Here we have 6 crystals of space group P-3m1 that contain tin, and for each of them the maximum zone-centre phonon frequency without LO shift, bulk modulus and longitudinal speed of sound as calculated with PBEsol. The calculations were run in GPAW 26.7.0.

```
crystal	max. phonon at Γ, no LO shift (cm⁻¹)	bulk modulus (GPa)	longitudinal speed of sound (km/s)
Mg2SnS3	344.28	72.13	5.81
Cd2SnS3	252.24	76.23	4.51
Ba2SnS3	236.16	50.65	4.29
Sn3SeS2	224.55	58.64	4.27
SnPb2Te2S	179.44	50.25	3.42
BaSn2	152.90	36.22	3.22
```

The highest bulk modulus in the table belongs to Cd2SnS3, at 76.23 GPa, and the lowest to BaSn2, at 36.22 GPa. As a rule, though not a strict one, the crystals with a higher longitudinal speed of sound are also those with a higher bulk modulus. The tendency does not always hold. For Mg2SnS3 the longitudinal speed of sound is 5.81 km/s, for Cd2SnS3 it is 4.51 km/s. The bulk modulus of Mg2SnS3 is 72.13 GPa, which is lower than the 76.23 GPa of Cd2SnS3.